**The volume per atom, band gap and density of crystals of space group Cm that contain nitrogen from calculation**

For 15 crystals of space group Cm that contain nitrogen, the volume per atom, band gap and density given below were calculated with r2SCAN+rVV10 in VASP 6.6.1.

\begin{tabular}{lrrr}
\hline
crystal & volume per atom (Å³) & band gap (eV) & density (g/cm³) \\
\hline
NaCNO & 13.2 & 5.092 & 2.0 \\
Al2B4PN5 & 10.2 & 0.000 & 2.7 \\
AlB5SbN5 & 13.5 & 0.000 & 2.8 \\
B2PN & 9.6 & 0.000 & 2.9 \\
Al3GaB2N6 & 11.0 & 2.451 & 3.2 \\
CuCNO & 12.4 & 2.507 & 3.5 \\
Al3InB2N6 & 11.6 & 1.407 & 3.6 \\
AlBAsN & 13.7 & 0.000 & 3.8 \\
Y2InBN4 & 17.4 & 0.490 & 4.3 \\
Al2Ga2SbN3 & 16.6 & 0.000 & 4.5 \\
AlGa5PN5 & 12.5 & 0.198 & 5.3 \\
YSc4InN6 & 12.2 & 0.948 & 5.3 \\
Y3Sc2In3N8 & 13.1 & 1.561 & 6.5 \\
TaNb3As2N2 & 14.2 & 0.000 & 9.3 \\
W3Mo5N8 & 10.1 & 0.000 & 11.7 \\
\hline
\end{tabular}

Ranked by density, the crystals show no orderly sequence in band gap.